Calculations with HSE06 in VASP supplied the minimum direct gaps of the 6 crystals of space group R-3m that contain chlorine shown in the table. A relaxation with PBE+D3(BJ) preceded these calculations and supplied the crystal structures. The mean atomic mass is not a calculated result but follows directly from the chemical formula.

| crystal | minimum direct gap (eV) | mean atomic mass (u) |
|---|---|---|
| ZrNCl | 3.26 | 47 |
| HfNCl | 3.70 | 76 |
| CdCl2 | 5.02 | 61 |
| ZnCl2 | 5.87 | 45 |
| CaCl2 | 6.88 | 37 |
| MgCl2 | 6.99 | 32 |

Crystals with a higher mean atomic mass generally have a smaller minimum direct gap. One departure from the trend concerns HfNCl and ZrNCl. The mean atomic mass is 76 u for HfNCl and 47 u for ZrNCl, while the minimum direct gap is 3.70 eV and 3.26 eV respectively, so the minimum direct gap of HfNCl is larger. MgCl2 shows the largest minimum direct gap in the table (6.99 eV), while ZrNCl shows the smallest minimum direct gap (3.26 eV).